Table of maximum gap near the Fermi level, distance to the site's neighbours and substitution energy for lanthanum-doped crystals

For 8 lanthanum-doped crystals, the maximum gap near the Fermi level, distance to the site's neighbours and substitution energy were calculated with r2SCAN using VASP. The values are given below.

| crystal | crystal structure | defect | max. gap near the Fermi level (eV) | mean distance to neighbours (Å) | substitution energy (eV) |
|---|---|---|---|---|---|
| BaF2 | fluorite | La-doped, cell of 24 atoms | 6.917 | 2.443 | 1.4 |
| Hf2SiGeO8 | I-4 | La-doped, cell of 24 atoms | 4.672 | 2.422 | 3.7 |
| BaH2 | Pnma | La-doped, cell of 24 atoms | 3.102 | 2.520 | 0.6 |
| YAuO2 | P6_3/mmc | La-doped, cell of 32 atoms | 2.986 | 2.401 | 0.5 |
| BaZnSO | Cmcm | La-doped, cell of 32 atoms | 2.566 | 2.544 | 0.7 |
| MgZn2O3 | P3m1 | La-doped, cell of 36 atoms | 1.410 | 2.302 | 0.6 |
| Ca5P8 | C2/m | La-doped, cell of 26 atoms | 1.293 | 3.071 | 0.1 |
| ThPdSn | half-Heusler | La-doped, cell of 24 atoms | 0.429 | 3.010 | 0.2 |

In terms of maximum gap near the Fermi level, La-doped BaF2 comes out on top with 6.917 eV, and La-doped ThPdSn at the bottom with 0.429 eV. A higher substitution energy mostly goes together with a larger maximum gap near the Fermi level in this table. An exception is found for La-doped BaZnSO and La-doped BaH2: La-doped BaZnSO has the higher substitution energy of the two (0.7 eV against 0.6 eV), yet its maximum gap near the Fermi level is smaller (2.566 eV against 3.102 eV). Averaged over the 3 crystals that contain barium, the maximum gap near the Fermi level comes to 4.195 eV, while the other crystals give a mean of 2.158 eV.